### Computed band gap and electron affinity: films that contain sulfur

Each row of the table below is one of 11 films that contain sulfur. The columns give the band gap and electron affinity, which we calculated with RPBE in SIESTA. All structures had been relaxed with PBEsol before we ran the calculations described here.

| crystal | crystal structure | film | band gap (eV) | electron affinity (eV) |
|---|---|---|---|---|
| ReMoTe2S2(110) | Imm2 | 10.0 Å | 0.20 | 4.25 |
| HfSnS4(100) | P2_1 | 18.6 Å | 0.64 | 5.66 |
| Cd3Se2S(11-20) | P-3m1 | 3.9 Å | 1.17 | 3.91 |
| Mg5TeS4(11-20) | R-3m | 7.5 Å | 1.25 | 3.16 |
| Sr4Se3S(10-10) | R-3m | 6.3 Å | 1.38 | 2.44 |
| AgPS3(010) | C2/m | 13.5 Å | 1.45 | 3.67 |
| MgCd3Se3S(11-20) | R3m | 10.6 Å | 1.93 | 3.84 |
| ZnHgSeS(11-20) | P3m1 | 4.0 Å | 2.35 | 3.35 |
| PbSO3(010) | P2_1/m | 8.0 Å | 2.61 | 3.12 |
| MgZn3S4(11-20) | P3m1 | 5.7 Å | 3.41 | 2.72 |
| MgS(10-10) | P6_3mc | 3.5 Å | 3.86 | 1.99 |

Looking down the electron affinity column, we found the largest value for HfSnS4(100) (5.66 eV) and the smallest for MgS(10-10) (1.99 eV). When we sorted the crystals by electron affinity, the band gap mostly went the other way: where the electron affinity was larger, the band gap was usually smaller. The trend breaks for MgCd3Se3S(11-20) and Mg5TeS4(11-20). Although the electron affinity of MgCd3Se3S(11-20) is larger (3.84 eV, compared with 3.16 eV for Mg5TeS4(11-20)), the band gap of MgCd3Se3S(11-20) is larger (1.93 eV, compared with 1.25 eV).